A table of calculated density, volume per atom and maximum zone-centre phonon frequency without LO shift for crystals of the CsCl type

We calculated the density, volume per atom and maximum zone-centre phonon frequency without LO shift of 11 crystals of the CsCl type with PET-OMat-S, using UPET 0.3.1, and collected the results in the table below. The mean atomic mass was not a result of the calculations but followed from the chemical formula.

| crystal | density (g/cm³) | volume per atom (Å³) | mean atomic mass (u) | max. phonon at Γ, no LO shift (cm⁻¹) |
|---|---|---|---|---|
| BeCo | 6.48 | 8.7 | 34.0 | 522.30 |
| ScCu | 5.25 | 17.2 | 54.3 | 187.88 |
| CoNi | 8.92 | 10.9 | 58.8 | 230.41 |
| CoMo | 9.56 | 13.5 | 77.4 | 110.37 |
| NbMo | 9.26 | 16.9 | 94.4 | 248.65 |
| ErMg | 6.00 | 26.5 | 95.8 | 213.60 |
| LaZn | 6.38 | 26.6 | 102.1 | 112.77 |
| LiHg | 9.30 | 18.5 | 103.8 | 243.58 |
| MnPt | 13.64 | 15.2 | 125.0 | 193.91 |
| LaCd | 6.84 | 30.5 | 125.7 | 97.34 |
| BaHg | 7.45 | 37.7 | 169.0 | 63.33 |

Among these crystals, the volume per atom was largest for BaHg, with 37.7 Å³, and smallest for BeCo, with 8.7 Å³. A higher mean atomic mass was, as a rule, accompanied by a larger volume per atom.

Against this tendency, the mean atomic mass of MnPt (125.0 u) exceeded that of ErMg (95.8 u), while the volume per atom of MnPt, at 15.2 Å³, was smaller than that of ErMg, at 26.5 Å³. Despite a similar mean atomic mass, 125.0 u for MnPt and 125.7 u for LaCd, their volume per atom differed markedly, at 15.2 Å³ and 30.5 Å³. A mean volume per atom of 11.0 Å³ was found for the 3 crystals that contain cobalt, and one of 23.6 Å³ for the rest.